# Crystals that contain silicon, calculated densities of states near the Fermi level

For 15 crystals that contain silicon, the densities of states near the Fermi level were computed at the r2SCAN level in GPAW and are listed here. We did not relax the structures again. They had been relaxed earlier with PBE. We did not compute the mean atomic mass. It was obtained from the chemical formula.

```
crystal    structure  DOS within 0.2 eV of the Fermi level (states/eV per atom)  mean atomic mass (u)
HfWSi4          Amm2                                                       0.43                    79
SiSn            R-3m                                                       0.19                    73
ZrTiSi2         Cmmm                                                       0.52                    49
TiSiGe          F222                                                       0.35                    50
Pd2SiGe         Pmma                                                       0.23                    78
TiIrSi2       Pmc2_1                                                       0.57                    74
ZnCuSi         P-62m                                                       0.38                    52
Si2Sn           Imma                                                       0.09                    58
ZrSi            Pnma                                                       0.24                    60
ZrTaSi2         R-3m                                                       0.54                    82
Pt2SiGe         Pmma                                                       0.17                   123
Co3NiSi4          R3                                                       0.39                    43
Co3PtSi4          R3                                                       0.43                    61
HfTiSi4         Amm2                                                       0.21                    56
HfTiSi3Ge         C2                                                       0.33                    64
```

No clear trend linked the density of states near the Fermi level to the mean atomic mass in this set of crystals. TiIrSi2 came out with the highest density of states near the Fermi level, 0.57 states/eV per atom, while Si2Sn had the lowest density of states near the Fermi level, 0.09 states/eV per atom.